Calculated values (PBEsol+D3(BJ)+ATM, GPAW) of the density and volume per atom are listed for 8 crystals that contain tungsten. The mean atomic mass is not a calculated result. It follows from the formula.

```
crystal,structure,density (g/cm³),volume per atom (Å³),mean atomic mass (u)
TaW,Cmmm,18.7,16.17,182.39
WMo,Cmmm,15.3,15.20,139.90
NbW,Cmmm,14.4,16.00,138.37
TiW,Cmmm,12.7,15.18,115.85
WSeS,P-3m1,9.2,17.73,98.29
WC,WC type,16.0,10.14,97.93
Co3W,Cu3Au type,13.6,11.00,90.16
WB2,P6/mmm,13.4,8.50,68.49
```

Range of the volume per atom: from 8.50 Å³ for WB2 to 17.73 Å³ for WSeS. In most cases, the crystal with the larger volume per atom also has the higher mean atomic mass. WSeS and WMo go against this. WSeS has the larger volume per atom (17.73 Å³ against 15.20 Å³), yet its mean atomic mass is lower: 98.29 u against 139.90 u.